Listed below are 19 point defects in crystals that contain copper with their distance to the site's neighbours and change in volume per atom, as obtained from PET-OMAD-S calculations in UPET.

| crystal | crystal structure | defect | mean distance to neighbours (Å) | change in volume (%) |
|---|---|---|---|---|
| Cu2S3O12 | R-3 | Zn-doped, cell of 34 atoms | 2.06 | 0.3 |
| CuH | wurtzite | Hg-doped, cell of 36 atoms | 2.16 | 2.7 |
| InCuO2 | P6_3/mmc | 25% Sn, −3.6% biaxial strain in the (0001) plane | 2.19 | 0.8 |
| InCuSe2 | I-42d | 10% Be | 2.27 | -0.6 |
| CuInS2 | I-42d | 12.5% Mo | 2.29 | 1.9 |
| Cu | fcc | 3.7% Be | 2.48 | -0.9 |
| Ni3Cu3Sb2 | P-4m2 | 25% Si | 2.54 | -4.1 |
| Al4Cu15 | P4/mmm | 25% Zn | 2.56 | -0.3 |
| GaInCu2Se4 | I-4 | Mg-doped, cell of 32 atoms | 2.57 | 2.1 |
| AlCu | C2/m | 20% Zn | 2.62 | 3.0 |
| Al4CuPt3 | R3 | Ag-doped, cell of 32 atoms | 2.66 | 1.0 |
| Al2CuIr | Pmmm | 25% Si, −3% biaxial strain in the (100) plane | 2.73 | 0.3 |
| Al2Cu | P-3m1 | Li-doped, +2% biaxial strain in the (0001) plane, cell of 27 atoms | 2.74 | 1.0 |
| Cu2Sb | P4/nmm | 25% Pb | 2.80 | 1.3 |
| CuAgAu3Sn3 | Pm | 16.7% Cd | 2.84 | 1.5 |
| In2CuAu3 | P4mm | Ag-doped, cell of 24 atoms | 2.85 | 0.0 |
| ZrCu4Ag | F-43m | Ta-doped, cell of 24 atoms | 2.85 | -1.2 |
| Al4CuPt | I422 | Cd-doped, cell of 24 atoms | 3.03 | 1.3 |
| KCu4Se3 | P4/mmm | Cs-doped, cell of 32 atoms | 3.49 | 2.2 |

Within this set of crystals, the distance to the site's neighbours cannot be inferred from the change in volume per atom, since no clear connection between the two is present. Of all entries, Cs-doped KCu4Se3 has the largest distance to the site's neighbours, at 3.49 Å, and Zn-doped Cu2S3O12 the smallest, at 2.06 Å.